Here are 14 crystals that contain tellurium with their density, Young's modulus and band gap, calculated with rVV10 using the unnamed plane-wave code. Unlike the other columns, the mean atomic mass is simply worked out from the formula.

```
crystal    structure  mean atomic mass (u)  density (g/cm³)  Young's modulus (GPa)  band gap (eV)
BiTe           P-3m1                168.29            7.695                   48.8           0.00
Ge4TeSe3        R-3m                 81.88            5.108                   43.8           0.00
Zr3TiTe8        R-3m                111.86            5.894                   30.0           0.00
Ga4TeSe3          Pm                 80.43            4.897                   40.4           0.16
Bi2Te3           R3m                160.15            7.260                   39.4           0.18
TeSe              C2                103.29            5.536                   37.9           0.27
Ga4TeSe2S         Cm                 74.56            4.707                   43.3           0.39
Bi2TeSe2        R-3m                140.70            7.326                   53.2           0.45
TeSe11            C2                 83.02            5.017                   36.9           0.47
GeBi2Te4        R-3m                143.00            7.001                   54.0           0.50
PbTe       rock salt                167.40            7.746                   60.3           0.77
ScSbTe2Se        R3m                100.18            5.489                   49.2           0.79
W4Te5Se3          Cm                134.19            9.004                   71.4           0.81
PTeH2C8F3        P-1                 20.91            2.598                   16.6           1.03
```

There is a tendency for a higher Young's modulus to come with a higher density. Compare Ga4TeSe2S with Zr3TiTe8. The Young's modulus of Ga4TeSe2S is higher (43.3 GPa against 30.0 GPa), and still its density of 4.707 g/cm³ is lower than that of Zr3TiTe8, which is 5.894 g/cm³. Looking at Young's modulus, W4Te5Se3 comes out highest at 71.4 GPa and PTeH2C8F3 lowest at 16.6 GPa.